The elastic constant C44, maximum zone-centre phonon frequency without LO shift, Debye temperature and mean nearest-neighbour distance of 8 crystals of space group P-6m2 were determined by r2SCAN calculations in the unnamed code and are presented below.

```json
[
  {"crystal": "Zr2HfTaN4", "C44 (GPa)": 131.14, "max. phonon at Γ, no LO shift (cm⁻¹)": 653.80, "elastic Debye temperature (K)": 579.2, "mean nearest-neighbour distance (Å)": 2.2421},
  {"crystal": "Zr2TiNbN4", "C44 (GPa)": 104.11, "max. phonon at Γ, no LO shift (cm⁻¹)": 657.99, "elastic Debye temperature (K)": 679.0, "mean nearest-neighbour distance (Å)": 2.2046},
  {"crystal": "Mo2AsP", "C44 (GPa)": 165.71, "max. phonon at Γ, no LO shift (cm⁻¹)": 414.63, "elastic Debye temperature (K)": 533.6, "mean nearest-neighbour distance (Å)": 2.4791},
  {"crystal": "Cr3Ge2", "C44 (GPa)": 62.64, "max. phonon at Γ, no LO shift (cm⁻¹)": 378.08, "elastic Debye temperature (K)": 445.9, "mean nearest-neighbour distance (Å)": 2.3495},
  {"crystal": "Cu3Pd3Sn2", "C44 (GPa)": 48.70, "max. phonon at Γ, no LO shift (cm⁻¹)": 215.50, "elastic Debye temperature (K)": 284.2, "mean nearest-neighbour distance (Å)": 2.6973},
  {"crystal": "TiNbCo6", "C44 (GPa)": 113.19, "max. phonon at Γ, no LO shift (cm⁻¹)": 310.10, "elastic Debye temperature (K)": 548.3, "mean nearest-neighbour distance (Å)": 2.4450},
  {"crystal": "TiAgPt2", "C44 (GPa)": 32.65, "max. phonon at Γ, no LO shift (cm⁻¹)": 300.77, "elastic Debye temperature (K)": 238.4, "mean nearest-neighbour distance (Å)": 2.7163},
  {"crystal": "RbGe2AsBr2", "C44 (GPa)": 20.73, "max. phonon at Γ, no LO shift (cm⁻¹)": 200.41, "elastic Debye temperature (K)": 197.9, "mean nearest-neighbour distance (Å)": 2.9951}
]
```

The highest Debye temperature in the table, 679.0 K, belongs to Zr2TiNbN4, and the lowest, 197.9 K, to RbGe2AsBr2. The data indicate an inverse tendency: where the mean nearest-neighbour distance is larger, the Debye temperature is mostly lower. One departure from the trend concerns Mo2AsP and Cr3Ge2: the mean nearest-neighbour distance of Mo2AsP is larger (2.4791 Å versus 2.3495 Å), yet its Debye temperature (533.6 K) is higher than that of Cr3Ge2 (445.9 K).

Calculations of this kind do not establish whether all of these crystals can be synthesised, and some of them exist only as hypothetical structures.